# Computed band gap, electron affinity and ionisation energy for films that contain sulfur

Take 9 films that contain sulfur. Their band gap, electron affinity and ionisation energy, as listed below, were obtained from PBEsol calculations in GPAW. Before these calculations, the crystal structures had been relaxed. The method for that was r2SCAN.

| crystal | crystal structure | film | band gap (eV) | electron affinity (eV) | ionisation energy (eV) |
|---|---|---|---|---|---|
| Zn2BeTeS2(010) | Imm2 | 3.9 Å | 2.1 | 2.6 | 4.713 |
| Cd3SeS2(100) | Imm2 | 6.3 Å | 1.7 | 4.2 | 5.841 |
| Cd3Se2S(100) | Imm2 | 6.5 Å | 1.6 | 4.2 | 5.753 |
| NaYS2(11-20) | R-3m | 5.9 Å | 1.6 | 3.0 | 4.542 |
| ZnHgSeS(11-20) | R3m | 6.0 Å | 1.4 | 4.3 | 5.724 |
| InTlS2(100) | I4/mcm | 3.9 Å | 1.4 | 4.1 | 5.551 |
| Cd3TeSeS(100) | Imm2 | 8.7 Å | 1.2 | 4.3 | 5.482 |
| ZrHfS4(100) | I-4m2 | 10.1 Å | 0.9 | 5.2 | 6.106 |
| PbSnS2(010) | Amm2 | 6.2 Å | 0.8 | 4.0 | 4.784 |

ZrHfS4(100) has the largest electron affinity here, 5.2 eV. Zn2BeTeS2(010) has the smallest, 2.6 eV. The ionisation energy and the electron affinity tend to move together. A higher ionisation energy usually comes with a larger electron affinity. There can be exceptions. Cd3SeS2(100) and ZnHgSeS(11-20) break the pattern. The ionisation energy of Cd3SeS2(100) is higher: 5.841 eV against 5.724 eV. But its electron affinity is smaller: 4.2 eV against 4.3 eV.